### Calculated electron affinity and band gap of films that contain phosphorus

This table contains electron affinity and band gap of 20 films that contain phosphorus. The values come from HSE06@PBE calculations run in GPAW. The geometries were taken from a previous relaxation with PBE.

```
crystal            crystal structure                    film  electron affinity (eV)  band gap (eV)
Ga5Sb3P2(110)                      –  11 Å, P at the surface                     4.4          0.642
Ga3AsP2(11-20)                  P3m1                   5.9 Å                     4.6          1.081
AlGa2AsP2(11-20)                P3m1                   5.9 Å                     4.7          1.130
AlB2AsP2(11-20)                 P3m1                   8.7 Å                     4.3          1.215
Ga4As3P(010)                      Cm                  10.1 Å                     3.9          1.484
Al2SbP(11-20)                    R3m                   8.3 Å                     3.9          1.522
Li3P(11-20)                 P6_3/mmc                   8.5 Å                     2.8          1.585
B2PN(11-20)                     P3m1                   5.8 Å                     4.1          1.605
In2AsP(110)                        –  8 Å, As at the surface                     3.7          1.644
InP(10-10)                  wurtzite                   7.3 Å                     3.9          1.743
GaBPN(11-20)                     R3m                   9.6 Å                     3.8          1.775
GaIn5P6(10-10)                  P31m                   6.2 Å                     4.0          1.808
Ga5InAs3P3(10-10)               P31m                  12.0 Å                     3.7          1.867
GaInAsP(11-20)                  P3m1                   8.3 Å                     3.7          1.964
GaPSe4(100)                      I-4                   9.0 Å                     4.3          2.103
Mg2PCl(11-20)                   P3m1                   7.9 Å                     3.2          2.290
Al3InP4(11-20)                  P3m1                   9.9 Å                     3.6          2.308
AlP(11-20)                  wurtzite                  11.7 Å                     3.6          2.617
AlInP2(11-20)                    R3m                   4.0 Å                     3.4          2.804
KLi2PS4(100)                   I-42m                  16.3 Å                     3.1          3.482
```

AlGa2AsP2(11-20) has the largest electron affinity, at 4.7 eV. Li3P(11-20) has the smallest, at 2.8 eV. Crystals with a larger band gap tend to have a smaller electron affinity. Compared with Li3P(11-20), GaPSe4(100) has a larger band gap (2.103 eV against 1.585 eV) but a larger electron affinity (4.3 eV against 2.8 eV), contrary to the tendency. Li3P(11-20) and B2PN(11-20) are nearly matched in band gap, at 1.585 eV and 1.605 eV. Their electron affinity values, 2.8 eV and 4.1 eV, are not. Separating the 9 crystals that contain gallium from the others gives mean electron affinities of 4.1 eV and 3.6 eV, respectively.